What this table holds is the density, band gap and volume per atom of 10 crystals that contain phosphorus. None of it is measured: every value comes from LAK calculations run in VASP 6.6.1.

```
crystal           density (g/cm³)  band gap (eV)  volume per atom (Å³)
Al3BP4 (P-43m)               2.44          1.671                  18.4
Al2BP3 (I-4m2)               2.47          1.595                  17.6
Al2AsP (P2_1/m)              2.90          0.961                  22.9
AlB2PN2 (P3m1)               3.07          0.783                   9.7
CsZnP (P-6m2)                4.31          1.111                  29.5
Ga3SbAsP (P3m1)              4.81          0.000                  25.1
GaIn3As3P (Pmm2)             5.05          0.546                  27.6
Nb2PC (P6_3/mmc)             6.80          0.000                  14.0
HgRuP2 (R3m)                 6.91          0.000                  21.9
TaNbP2 (Imm2)                8.54          0.000                  16.3
```

Looking across the table, a higher density tends to come with a smaller band gap. The tendency does not hold for every pair. CsZnP has the higher density (4.31 g/cm³ against 2.90 g/cm³ for Al2AsP), yet its band gap of 1.111 eV is larger than that of Al2AsP, at 0.961 eV. These calculations don't tell us whether all of these crystals can actually be made, and some of them exist only on paper.